### Point defects in crystals that contain boron and their defect formation energy, maximum atomic spin moment and density of states near the Fermi level

This table collects defect formation energy, maximum atomic spin moment and density of states near the Fermi level for 6 point defects in crystals that contain boron, each calculated with PBE in Quantum ESPRESSO.

| crystal | crystal structure | defect | defect formation energy (eV) | max. spin moment of an atom (μB) | DOS within 0.4 eV of the Fermi level (states/eV per atom) |
|---|---|---|---|---|---|
| Fe2Co21B6 | Fm-3m | B interstitial, cell of 30 atoms | −0.147 | 2.9 | 0.95 |
| Mn2Co21B6 | Fm-3m | Mn-on-Co antisite (12-fold site), cell of 29 atoms | −0.021 | 2.9 | 1.17 |
| Co23B6 | Fm-3m | B vacancy, cell of 28 atoms | 1.014 | 2.0 | 1.12 |
| Ti3Co20B6 | Fm-3m | Co interstitial, cell of 30 atoms | 2.263 | 1.7 | 1.05 |
| YCo3B2 | P6/mmm | Co-on-B antisite, cell of 36 atoms | 2.275 | 1.5 | 0.69 |
| MnB2 | P6/mmm | Mn-on-B antisite, cell of 24 atoms | 4.507 | 2.0 | 0.44 |

On the whole, defect formation energy runs against maximum atomic spin moment: where the maximum atomic spin moment is larger, the defect formation energy tends to be lower. Compare the Mn-on-B antisite in MnB2 with the Co interstitial in Ti3Co20B6. The Mn-on-B antisite in MnB2 has the larger maximum atomic spin moment, 2.0 μB against 1.7 μB, and still its defect formation energy of 4.507 eV is higher than the 2.263 eV of the Co interstitial in Ti3Co20B6. These are neutral defects, and their energies take the pure elements as the source and sink of atoms.